# Static permittivity and mean nearest-neighbour distance of crystals that contain oxygen

This table holds 7 crystals that contain oxygen. For each one it gives the static permittivity and mean nearest-neighbour distance, as calculated with PBE+D3(BJ) in VASP. A calculated result does not mean the crystal can be made. Some of the crystals here are known only on paper.

| crystal | structure | static relative permittivity | mean nearest-neighbour distance (Å) |
|---|---|---|---|
| Bi2IBrO2 | P4mm | 42 | 2.6556 |
| LaYI2O2 | Imma | 14 | 2.6430 |
| ZnSn3O4 | I4mm | 16 | 2.1018 |
| MgSn2PbO4 | I4mm | 14 | 2.0972 |
| MoO3 | Ama2 | 10 | 1.7541 |
| Na2SO4 | Fddd | 5 | 1.7311 |
| MgCdH4O4 | C2/m | 9 | 1.2176 |

Crystals with a larger mean nearest-neighbour distance mostly have a higher static permittivity as well. There are exceptions. ZnSn3O4 and LaYI2O2 are a counterexample. With 2.6430 Å against 2.1018 Å, LaYI2O2 has the larger mean nearest-neighbour distance. But its static permittivity is lower: 14, against 16 for ZnSn3O4.